## Table of band gaps for crystals that contain oxygen

This table covers band gaps for 14 crystals that contain oxygen. The numbers come from calculations. They were run in the unnamed code with r2SCAN. The crystal structures were relaxed beforehand with PBEsol. The atomic mass column needs no calculation. The formula fixes it.

<table>
<tr><th>crystal</th><th>band gap (eV)</th><th>mean atomic mass (u)</th></tr>
<tr><td>SrFeTeO (Cmcm)</td><td>0.00</td><td>71.77</td></tr>
<tr><td>TiSnPb2O6 (P4mm)</td><td>2.75</td><td>67.70</td></tr>
<tr><td>BaSnO3 (cubic perovskite)</td><td>1.66</td><td>60.81</td></tr>
<tr><td>BaSrZrHfO6 (P4_2/m)</td><td>4.23</td><td>59.07</td></tr>
<tr><td>Sr2ZrHfO6 (I4/m)</td><td>4.50</td><td>54.09</td></tr>
<tr><td>ZnCdO2 (P3m1)</td><td>0.19</td><td>52.45</td></tr>
<tr><td>NiWO4 (P2/c)</td><td>1.53</td><td>51.09</td></tr>
<tr><td>TaVO4 (Pmn2_1)</td><td>0.00</td><td>49.31</td></tr>
<tr><td>BaCaRu2O6 (P4/mmm)</td><td>0.00</td><td>47.55</td></tr>
<tr><td>Sr2CrO4 (I4/mmm)</td><td>0.00</td><td>41.60</td></tr>
<tr><td>Sn3CO8 (R3m)</td><td>0.95</td><td>41.34</td></tr>
<tr><td>Ca3CdO4 (P4/mmm)</td><td>2.44</td><td>37.08</td></tr>
<tr><td>TiO2 (rutile)</td><td>2.23</td><td>26.62</td></tr>
<tr><td>TiSi2O6 (C222)</td><td>4.72</td><td>22.23</td></tr>
</table>

In this set, the band gap does not follow the mean atomic mass in any clear way. 3 of the crystals contain titanium. Their mean band gap is 3.23 eV. For the others it is 1.41 eV.